Calculated substitution energy, change in volume per atom and distance to the site's neighbours for indium-doped crystals

The following substitution energy, change in volume per atom and distance to the site's neighbours values were obtained from MACE 0.3.16 calculations with MACE-MPA-0+D3(BJ). The set comprised 9 indium-doped crystals.

```
crystal       crystal structure                      defect  substitution energy (eV)  change in volume (%)  mean distance to neighbours (Å)
HfGeO4                   I4_1/a  In-doped, cell of 24 atoms                       2.3                   4.2                           2.0478
Si3Ge3N8                     R3  In-doped, cell of 28 atoms                       2.0                   2.9                           2.0880
ZnGeO3                      R-3  In-doped, cell of 40 atoms                       1.9                   2.3                           2.1488
Zn4SiSnO8                   I-4  In-doped, cell of 28 atoms                       0.2                   1.9                           2.0993
W4Se7S                     P3m1  In-doped, cell of 36 atoms                       3.2                   0.8                           2.6967
ZnTe                zinc blende  In-doped, cell of 32 atoms                       0.4                   0.5                           2.8054
MgZnTe2                     R3m  In-doped, cell of 28 atoms                       0.5                   0.1                           2.8415
Be3CdO4                      Pm  In-doped, cell of 32 atoms                      −0.4                   0.0                           2.1227
Zn2CdHgSe2S2                 Pm  In-doped, cell of 32 atoms                      −0.6                  −0.3                           2.5410
```

Crystals with a larger change in volume per atom generally had a higher substitution energy as well. In-doped Si3Ge3N8 and In-doped W4Se7S went against this trend. In-doped Si3Ge3N8 had the larger change in volume per atom of the two (2.9 % against 0.8 %), yet its substitution energy was lower: 2.0 eV against 3.2 eV.

Averaged over the 3 crystals that contain germanium, the substitution energy was 2.1 eV. For the rest it was 0.6 eV. The substitution energy was highest for In-doped W4Se7S (3.2 eV) and lowest for In-doped Zn2CdHgSe2S2 (−0.6 eV). All defects were neutral, and their energies referred to atoms exchanged with the pure elements.